**Calculated net spin moments per atom of crystals of space group P4/mmm that contain fluorine**

I've put the net spin moments per atom of 9 crystals of space group P4/mmm that contain fluorine into the table below. The figures come from PBE calculations run in VASP. The mean atomic masses come straight from the chemical formulae rather than from the calculations.

<table>
<tr><th>crystal</th><th>net moment per atom (μB)</th><th>mean atomic mass (u)</th></tr>
<tr><td>KCoF3</td><td>0.0</td><td>31</td></tr>
<tr><td>CsLiCoF4</td><td>0.4</td><td>39</td></tr>
<tr><td>MgMnF4</td><td>0.8</td><td>26</td></tr>
<tr><td>K2ReCl2F4</td><td>0.4</td><td>46</td></tr>
<tr><td>MnZnF4</td><td>0.8</td><td>33</td></tr>
<tr><td>KNiF3</td><td>0.0</td><td>31</td></tr>
<tr><td>CsLiCuF4</td><td>0.1</td><td>40</td></tr>
<tr><td>NiSnPF</td><td>0.2</td><td>57</td></tr>
<tr><td>DyBi2O4F</td><td>0.6</td><td>83</td></tr>
</table>

Averaged over the 3 crystals that contain potassium, the net spin moment per atom is 0.1 μB. For the others it is 0.5 μB. I can't see any clear relation between mean atomic mass and net spin moment per atom in this table.